### Results for crystals of three elements: volume per atom and band gap

Scope: 12 crystals of three elements. Quantities: volume per atom and band gap. Method: GFN1-xTB, run in tblite. The mean atomic mass is given for reference. It comes from the formula, not from the calculations.

```
crystal           volume per atom (Å³)  band gap (eV)  mean atomic mass (u)
AlB5N6 (P3m1)                    6.762            0.8                  13.8
TiSi5C6 (R3)                    11.370            1.1                  21.7
Si2GeN4 (Cc)                    10.872            3.5                  26.4
Si2GeC (Ama2)                   16.552            0.0                  35.2
Ge3SnC4 (Pm)                    13.315            0.5                  48.1
CoMo2S4 (C2/m)                  16.009            0.0                  54.2
HfTi3Se8 (Cm)                   23.316            0.2                  79.5
CuAgBr2 (P-4m2)                 27.787            2.1                  82.8
Cu2HgBr4 (I-42m)                28.359            2.5                  92.5
WSeS (Pm)                       17.860            1.5                  98.3
LiAg3I4 (P-43m)                 34.476            2.9                 104.8
Pt8SeS7 (P1)                    18.017            0.2                 116.5
```

Sorting by volume per atom shows a tendency: a larger volume per atom is usually paired with a higher mean atomic mass. The tendency does not hold for Cu2HgBr4 and Pt8SeS7. Although Cu2HgBr4 has the larger volume per atom, 28.359 Å³ against 18.017 Å³, its mean atomic mass of 92.5 u is lower than the 116.5 u of Pt8SeS7. Likewise, HfTi3Se8 and WSeS do not follow the tendency: although the volume per atom of HfTi3Se8 (23.316 Å³) is larger than that of WSeS (17.860 Å³), the mean atomic mass of HfTi3Se8 (79.5 u) is lower than that of WSeS (98.3 u). The extremes of volume per atom are 34.476 Å³ for LiAg3I4 and 6.762 Å³ for AlB5N6. For the 3 crystals that contain silicon, the mean volume per atom is 12.931 Å³, compared with 20.656 Å³ for the others.